Calculations with PET-OMAD-S in UPET gave the volume per atom and density shown here. The set covers 13 crystals of space group I4/mmm. The mean atomic mass is not a calculated result. It follows from the formula.

| crystal | volume per atom (Å³) | density (g/cm³) | mean atomic mass (u) |
|---|---|---|---|
| LiCuO | 11.1 | 4.3 | 28.8 |
| AlAg3 | 16.2 | 9.0 | 87.6 |
| LaRu2Ge2 | 18.3 | 8.8 | 97.3 |
| Ba | 58.6 | 3.9 | 137.3 |
| Ti3Nb | 16.8 | 5.9 | 59.1 |
| Hf3Pt4 | 17.6 | 17.7 | 188.0 |
| Zr2Hf2NbN5 | 11.4 | 10.3 | 70.2 |
| Zr3Hf2O10 | 10.7 | 8.2 | 52.7 |
| TiTa2N3 | 10.2 | 12.3 | 75.3 |
| GaIn2 | 23.1 | 7.2 | 99.8 |
| CsZr2As2 | 30.4 | 5.1 | 93.0 |
| AgTeSe2 | 22.7 | 7.2 | 98.4 |
| Ba2TiTe4 | 34.7 | 5.7 | 119.0 |

The volume per atom spans from 10.2 Å³ for TiTa2N3 to 58.6 Å³ for Ba. A larger volume per atom usually goes with a higher mean atomic mass in this table.

CsZr2As2 goes against this. Its volume per atom is larger than that of Hf3Pt4 (30.4 Å³ against 17.6 Å³). Yet its mean atomic mass is lower (93.0 u against 188.0 u). Likewise, LiCuO does not follow the tendency when set against TiTa2N3. Its volume per atom is 11.1 Å³, while TiTa2N3 has 10.2 Å³. So LiCuO has the larger volume per atom. Its mean atomic mass of 28.8 u is still lower than the 75.3 u of TiTa2N3.